### Table of volume per atom, bulk modulus and density for crystals that contain tantalum

In this round I calculated volume per atom, bulk modulus and density for 8 crystals that contain tantalum using the unnamed code with PBE, and I list the values here. Unlike the other columns, the mean atomic mass needs no calculation beyond the formula.

\begin{tabular}{lrrrrr}
\hline
crystal & structure & mean atomic mass (u) & volume per atom (Å³) & bulk modulus (GPa) & density (g/cm³) \\
\hline
TaGaB4 & Pmmm & 49 & 9.3 & 218 & 8.7 \\
TaNbN2 & Pc & 75 & 10.9 & 325 & 11.5 \\
LaYTa2O8 & C2 & 60 & 13.3 & 133 & 7.5 \\
YTaPb2O6 & Amm2 & 78 & 16.2 & 67 & 8.0 \\
TaMo3 & Fm-3m & 117 & 16.3 & 246 & 11.9 \\
TaSi & rock salt & 105 & 17.1 & 162 & 10.2 \\
TaAgO3 & Cmcm & 67 & 17.8 & 61 & 6.3 \\
TaWS8 & P422 & 62 & 18.8 & 72 & 5.5 \\
\hline
\end{tabular}

Broadly, a crystal with a higher bulk modulus also has a higher density in these results. I note an exception in TaGaB4 compared with TaSi: its bulk modulus is higher (218 GPa versus 162 GPa), while its density is lower (8.7 g/cm³ versus 10.2 g/cm³). TaNbN2 comes out with the highest bulk modulus in the table, 325 GPa, while the lowest bulk modulus, 61 GPa, belongs to TaAgO3.

With PBE, the calculated volumes tend to be slightly larger than measured, so the densities come out slightly too low.